Crystals of space group P-43m: density, lattice parameter a, Young's modulus and bulk modulus

Below you'll find density, lattice parameter a, Young's modulus and bulk modulus for 11 crystals of space group P-43m. These are calculated values. I used VASP 6.6.1 with AM05.

| crystal | density (g/cm³) | a (Å) | Young's modulus (GPa) | bulk modulus (GPa) |
|---|---|---|---|---|
| Be4SO3 | 2.80 | 4.097 | 275.3 | 163.79 |
| B4SbAs3 | 5.52 | 4.894 | 263.4 | 128.31 |
| B4Sb3As | 5.98 | 5.121 | 219.6 | 111.61 |
| Be4Se3O | 4.29 | 4.818 | 160.1 | 95.33 |
| Si7Ge | 2.74 | 5.467 | 148.5 | 89.71 |
| Si3Ge5 | 4.24 | 5.596 | 132.2 | 76.44 |
| SiGe7 | 4.89 | 5.668 | 119.6 | 69.26 |
| Be4Te3O | 5.19 | 5.182 | 116.5 | 75.68 |
| In4Sb3P | 5.48 | 6.377 | 59.4 | 45.14 |
| Zn3CdTe4 | 5.71 | 6.197 | 53.7 | 44.80 |
| CdHg3Te4 | 7.27 | 6.540 | 38.7 | 38.76 |

Young's modulus and bulk modulus tend to go together. Where the Young's modulus is higher, the bulk modulus is usually higher too. It doesn't hold for every pair. SiGe7 has a Young's modulus of 119.6 GPa and Be4Te3O one of 116.5 GPa. Still, the bulk modulus of SiGe7 (69.26 GPa) is lower than that of Be4Te3O (75.68 GPa). The Young's modulus ranges from 38.7 GPa for CdHg3Te4 to 275.3 GPa for Be4SO3. I split the table. The 3 crystals that contain tellurium average 69.6 GPa in Young's modulus. The remaining ones average 172.3 GPa.